**Calculated minimum direct gap, ionisation energy and electron affinity of films that contain silicon**

Below are 13 films that contain silicon with their minimum direct gap, ionisation energy and electron affinity. All values come from HSE06@PBE calculations run in GPAW 26.7.0. Structure relaxation was done earlier, with PBEsol.

| crystal | crystal structure | film | minimum direct gap (eV) | ionisation energy (eV) | electron affinity (eV) |
|---|---|---|---|---|---|
| Si3GeBr(010) | – | 13 Å, H-capped, Br at the surface | 1.18 | 5.58 | 4.51 |
| MgSiN2(110) | – | 10 Å, Mg at the surface | 4.15 | 6.25 | 2.30 |
| SiGe(10-10) | wurtzite | 16.9 Å, H-capped | 1.26 | 4.64 | 3.38 |
| HfSiC2(11-20) | R3m | 6.6 Å | 1.71 | 4.20 | 2.58 |
| ZrSiC2(10-10) | P6_3mc | 14.3 Å | 0.89 | 3.50 | 2.80 |
| GeSiC2(11-20) | R3m | 7.9 Å, H-capped | 3.23 | 5.39 | 2.29 |
| SrCaSi(010) | Pnma | 9.8 Å | 0.72 | 3.03 | 2.34 |
| Li2CdSiO4(100) | C2/m | 14.4 Å | 3.41 | 3.97 | 0.80 |
| Si5Ge(100) | I-4m2 | 7.7 Å, H-capped | 1.88 | 5.07 | 3.19 |
| Si2Ge(11-20) | P-3m1 | 3.9 Å, H-capped | 2.78 | 5.44 | 2.66 |
| ZrSiO4(110) | I4_1/amd | 9.4 Å | 6.40 | 9.10 | 2.70 |
| MgSiAs2(110) | I-42d | 12.6 Å | 1.64 | 5.66 | 4.04 |
| Y2HfSiO7(010) | Cm | 4.6 Å | 4.95 | 6.06 | 1.34 |

At the two ends of the minimum direct gap range are ZrSiO4(110), with 6.40 eV, and SrCaSi(010), with 0.72 eV. Crystals with a higher ionisation energy mostly have a larger minimum direct gap as well. Compare Si3GeBr(010) and Li2CdSiO4(100): the ionisation energy of Si3GeBr(010) is higher (5.58 eV against 3.97 eV), while its minimum direct gap of 1.18 eV is smaller than the 3.41 eV of Li2CdSiO4(100). A further case is MgSiAs2(110) against GeSiC2(11-20): ionisation energy of 5.66 eV for MgSiAs2(110) and 5.39 eV for GeSiC2(11-20), so MgSiAs2(110) has the higher ionisation energy, whereas the minimum direct gap of MgSiAs2(110) is smaller (1.64 eV against 3.23 eV). The 3 crystals that contain oxygen have a mean minimum direct gap of 4.92 eV, the others one of 1.94 eV.